**Volume per atom, density and band gap of crystals that contain copper**

The table below lists the volume per atom, density and band gap of 8 crystals that contain copper, all calculated with PBE in the unnamed code.

| crystal | volume per atom (Å³) | density (g/cm³) | band gap (eV) |
|---|---|---|---|
| CuH2 (P6/mmm) | 6.3 | 5.73 | 0.00 |
| CuGe3Sb2I (P-4m2) | 40.8 | 3.79 | 0.09 |
| ZnCu2GeS4 (I-4) | 19.1 | 4.27 | 0.47 |
| Cu3N (ReO3 type) | 14.0 | 6.07 | 0.22 |
| CuH2 (P4_2/mcm) | 8.6 | 4.22 | 0.00 |
| AlCu5 (P6/mmm) | 21.6 | 4.41 | 0.00 |
| Cu3Cl (Cu3Au type) | 14.1 | 6.64 | 0.16 |
| RbCu2Os (P-6m2) | 17.8 | 9.38 | 0.00 |

We could not find any clear connection between the band gap and the volume per atom in these crystals. Because PBE usually gives slightly larger volumes than measured, the densities it yields are usually slightly too low.